HSE06@PBE calculations with GPAW were performed for 10 films with (100) faces, and the resulting ionisation energy, band gap and electron affinity are given in the table. The geometries used here were obtained from an earlier relaxation with PBEsol.

```
crystal             crystal structure                     film  ionisation energy (eV)  band gap (eV)  electron affinity (eV)
SrCa2F6(100)                   I4/mmm                    5.9 Å                     8.2            7.3                    0.91
CaCdF4(100)                      C2/m                   18.7 Å                     9.7            6.5                    3.25
Li2GeO3(100)                   Cmc2_1                    4.8 Å                     7.4            5.5                    1.95
La2AlGaO6(100)                   I4/m                   10.8 Å                     7.3            5.0                    2.37
HfO2(100)                    P4_2/nmc                    5.4 Å                     5.8            4.2                    1.59
Mg10Zn3Sn2O15(100)                  –  13 Å, Sn at the surface                     6.6            2.5                    4.14
InAlN2(100)                    Pna2_1                   14.3 Å                     6.2            2.1                    4.01
AlIn2N3(100)                   Cmc2_1                    5.1 Å                     5.6            1.4                    4.21
AlGaInSb3(100)                   Imm2                    8.9 Å                     4.9            1.2                    3.70
IrSbTe(100)                    Pca2_1                   12.8 Å                     5.1            0.6                    4.52
```

The upper end of the electron affinity range is occupied by IrSbTe(100) (4.52 eV) and the lower end by SrCa2F6(100) (0.91 eV). In most cases, the band gap is smaller where the electron affinity is larger. This tendency is not followed by CaCdF4(100) and HfO2(100). Although the electron affinity of CaCdF4(100) is larger (3.25 eV against 1.59 eV), its band gap of 6.5 eV is larger than the 4.2 eV of HfO2(100). When the crystals are divided according to whether they contain indium, mean electron affinities of 3.97 eV (for the 3 that do) and 2.68 eV (for the others) are obtained.